### Minimum optical phonon frequency, elastic constant C13, lattice parameter a and maximum zone-centre phonon frequency without LO shift of crystals of space group P4mm that contain silicon

This record gives calculated minimum optical phonon frequency, elastic constant C13, lattice parameter a and maximum zone-centre phonon frequency without LO shift for 9 crystals of space group P4mm that contain silicon. The calculations were run in SevenNet 0.13.0 with SevenNet-l3i5.

```
crystal      min. optical phonon at Γ (cm⁻¹)  C13 (GPa)  a (Å)  max. phonon at Γ, no LO shift (cm⁻¹)
VWSi3Ge                                  136      95.17   3.22                                476.98
VAlSi2S2                                 113      42.90   3.43                                409.45
V2Mn2SiGe                                113      94.80   3.43                                437.27
Nb2V2SiGe                                102     149.30   3.60                                391.75
SrZrNi4Si4                                85      88.19   3.91                                405.03
CoPd3Si4                                  68     130.98   3.25                                402.86
Pd3IrSi4                                  61     162.06   3.35                                384.48
Ni3PtSi2Ge2                               54     138.62   3.26                                351.18
Ni3PdPt2Si6                               48     167.80   3.21                                447.25
```

Ni3PdPt2Si6 came out with the highest elastic constant C13, 167.80 GPa. At the other end, VAlSi2S2 gave 42.90 GPa. A higher elastic constant C13 mostly went together with a lower minimum optical phonon frequency. The trend did not hold for VWSi3Ge compared with SrZrNi4Si4. Although VWSi3Ge had the higher elastic constant C13 (95.17 GPa versus 88.19 GPa), its minimum optical phonon frequency (136 cm⁻¹) was higher than that of SrZrNi4Si4 (85 cm⁻¹). Of the entries, 3 contain palladium. Their mean elastic constant C13 was 153.61 GPa, against 101.50 GPa for the others.